Computed shear modulus and elastic constant C11 for crystals of space group P3m1 that contain bromine

In a series of VASP 6.6.1 calculations with PBE+D3(BJ), the shear modulus and elastic constant C11 were determined for 11 crystals of space group P3m1 that contain bromine, and the table summarizes the outcome. No calculation was needed for the mean atomic mass, which is obtained directly from the chemical formula.

| crystal | shear modulus (GPa) | mean atomic mass (u) | C11 (GPa) |
|---|---|---|---|
| Sr2I3Br | 6.2 | 106.0 | 25 |
| Pb2I3Br | 6.5 | 145.8 | 25 |
| NaInBr4 | 8.1 | 76.2 | 37 |
| Ca2BrCl3 | 9.4 | 44.4 | 47 |
| Mg2BrCl3 | 12.6 | 39.1 | 71 |
| Zn2BrCl3 | 11.8 | 52.8 | 72 |
| ZrAsBr | 21.0 | 82.0 | 91 |
| Zn2PBr | 14.6 | 60.4 | 94 |
| PtAsBr | 18.2 | 116.6 | 104 |
| TiPBr | 26.3 | 52.9 | 113 |
| PtPBr | 16.3 | 102.0 | 117 |

The calculated shear modulus reaches its largest value for TiPBr, namely 26.3 GPa, and its smallest for Sr2I3Br, namely 6.2 GPa. A general tendency emerges from the data, in that a higher shear modulus is usually found in crystals with a higher elastic constant C11. One pair that departs from this trend is PtPBr and ZrAsBr. Although the elastic constant C11 of PtPBr is higher (117 GPa compared with 91 GPa), its shear modulus of 16.3 GPa is lower than the 21.0 GPa found for ZrAsBr. The mean shear modulus amounts to 19.1 GPa among the 3 crystals that contain phosphorus and to 11.7 GPa among the remaining ones.